We calculated formation energy, volume per atom and lattice parameter c for 8 crystals of space group P4/mbm that contain phosphorus. The method was PBE. The program was VASP. The results are listed below. The mean atomic mass is derived from the formula, not from the calculations.

\begin{tabular}{lrrrr}
\hline
crystal & formation energy (eV/atom) & volume per atom (Å³) & mean atomic mass (u) & c (Å) \\
\hline
Zr9Co2P4 & -0.98 & 17.8 & 71 & 3.66 \\
Zr9Ni2P4 & -1.01 & 17.9 & 71 & 3.68 \\
V9Ni2P4 & -0.61 & 12.7 & 47 & 3.22 \\
Ti9Co2P4 & -0.90 & 14.5 & 45 & 3.42 \\
Zr9Fe2P4 & -0.94 & 17.8 & 70 & 3.65 \\
Ho9Co2P4 & -0.90 & 21.6 & 115 & 3.94 \\
Dy9Fe2P4 & -0.81 & 22.0 & 113 & 3.98 \\
Tm4Zr5Ni2P4 & -0.93 & 19.2 & 92 & 3.77 \\
\hline
\end{tabular}

Crystals with a larger volume per atom mostly have a larger lattice parameter c as well. The volume per atom ranges from 12.7 Å³ for V9Ni2P4 to 22.0 Å³ for Dy9Fe2P4.